## Surface energy and mean nearest-neighbour distance of films with (10-10) faces

Each row of the table is one of 14 films with (10-10) faces. The columns hold surface energy and mean nearest-neighbour distance. These were obtained from calculations with MEAM in LAMMPS 22 Jul 2025.

\begin{tabular}{lrrrr}
\hline
crystal & crystal structure & film & surface energy (J/m²) & mean nearest-neighbour distance (Å) \\
\hline
AlN(10-10) & wurtzite & 16.1 Å & 1.61 & 1.89 \\
Co2Pd(10-10) & CdI2 type & 4.6 Å & 1.95 & 2.45 \\
CoCu(10-10) & P-3m1 & 6.5 Å & 1.59 & 2.46 \\
Ni2Pd(10-10) & CdI2 type & 9.1 Å & 1.58 & 2.48 \\
NiPd(10-10) & P-3m1 & 6.9 Å & 1.28 & 2.50 \\
CoPd(10-10) & P-3m1 & 6.8 Å & 1.76 & 2.50 \\
NiPt(10-10) & R-3m & 6.2 Å & 1.87 & 2.52 \\
FePd(10-10) & R-3m & 6.3 Å & 1.95 & 2.57 \\
FePt(10-10) & R-3m & 5.5 Å & 2.52 & 2.59 \\
Pt(10-10) & hcp & 4.8 Å & 1.28 & 2.67 \\
Ir(10-10) & hcp & 11.9 Å & 2.86 & 2.71 \\
Al(10-10) & hcp & 9.8 Å & 0.61 & 2.78 \\
Zr(10-10) & hcp & 13.8 Å & 2.16 & 3.15 \\
Pb(10-10) & hcp & 17.9 Å & 0.36 & 3.36 \\
\hline
\end{tabular}

In this table, the surface energy and the mean nearest-neighbour distance show no clear relation.